Below are the density of states near the Fermi level and formation energy of 10 crystals of space group R3m. Each value was computed with PBEsol in VASP 6.6.1.

| crystal | DOS within 0.2 eV of the Fermi level (states/eV per atom) | formation energy (eV/atom) |
|---|---|---|
| CoCuSi2As2 | 0.552 | −0.04 |
| TiAl3Ni3W | 0.469 | −0.32 |
| ZrHfRu2Sb2 | 1.281 | −0.55 |
| In2Au3Sb5 | 0.590 | 0.11 |
| BaHfS2 | 0.600 | −1.18 |
| TiBeTeC | 0.650 | 0.27 |
| InCuSe2 | 0.128 | −0.36 |
| NbVSiN | 0.905 | −0.79 |
| Nb3VC2N2 | 0.497 | −0.88 |
| Ga4Sb2PN | 0.176 | 0.03 |

The formation energy is highest for TiBeTeC (0.27 eV/atom) and lowest for BaHfS2 (−1.18 eV/atom). Knowing the formation energy of a crystal in this table does not allow a useful estimate of its density of states near the Fermi level.